We calculated the formation energy and volume per atom of 7 crystals of space group Imma with PET-MAD-S 1.6, using UPET 0.3.1, and collected the results in the table below. The mean atomic mass is set by the formula alone, not by the calculations.

| crystal | formation energy (eV/atom) | volume per atom (Å³) | mean atomic mass (u) |
|---|---|---|---|
| SrSnSe2 | -1.380 | 29.24 | 91 |
| TiSnSe4 | -0.829 | 24.91 | 80 |
| Si2Sn | 0.145 | 24.58 | 58 |
| ZrSnS4 | -1.141 | 23.96 | 56 |
| HfSnS4 | -1.142 | 23.45 | 71 |
| MoSnS4 | -0.580 | 22.31 | 57 |
| TiSnS4 | -1.000 | 21.83 | 49 |

There is a clear tendency here. Where the volume per atom is larger, the mean atomic mass is usually higher too. Si2Sn and HfSnS4 go against this. Si2Sn has the larger volume per atom (24.58 Å³ against 23.45 Å³), yet its mean atomic mass is lower (58 u against 71 u). The 4 crystals that contain sulfur have a mean volume per atom of 22.89 Å³, the rest one of 26.24 Å³.